### Maximum shift of a host atom, outward shift of the neighbours and defect formation energy computed for point defects in crystals that contain osmium

The table lists maximum shift of a host atom, outward shift of the neighbours and defect formation energy for 7 point defects in crystals that contain osmium, calculated with PET-OMat-S in UPET.

```
crystal  crystal structure                                                                  defect  max. shift of a host atom (Å)  mean outward shift of neighbours (Å)  defect formation energy (eV)
HfOs                  R-3m     Hf vacancy, +2% biaxial strain in the (111) plane, cell of 31 atoms                           0.09                                  0.04                          5.19
OsSi                 P2_13                                     Si-on-Os antisite, cell of 32 atoms                           0.21                                 -0.05                          0.66
FeNi6Os               C2/m                                     Fe-on-Os antisite, cell of 32 atoms                           0.02                                 -0.01                         -0.84
UOs2Si2             I4/mmm                                            Si vacancy, cell of 29 atoms                           0.28                                 -0.17                          3.47
Ru3OsB8               Amm2                              Ru vacancy (site 2 of 2), cell of 35 atoms                           0.12                                 -0.08                          3.74
Ta2VOs             Heusler                                            Ta vacancy, cell of 31 atoms                           0.05                                 -0.01                          3.94
Os                     hcp  Os vacancy, +1.5% biaxial strain in the (0001) plane, cell of 35 atoms                           0.03                                  0.00                          3.09
```

A larger outward shift of the neighbours tends to go with a smaller maximum shift of a host atom in this set. Counterexample: the Hf vacancy in HfOs, outward shift of the neighbours 0.04 Å, maximum shift of a host atom 0.09 Å, against the Fe-on-Os antisite in FeNi6Os, outward shift of the neighbours -0.01 Å, maximum shift of a host atom 0.02 Å. The outward shift of the neighbours is larger for the Hf vacancy in HfOs, the maximum shift of a host atom larger. Of all entries, the Hf vacancy in HfOs reaches the largest outward shift of the neighbours (0.04 Å), while the Si vacancy in UOs2Si2 has the smallest (-0.17 Å). The defects carry no charge. Each energy assumes atoms are exchanged with the pure elements.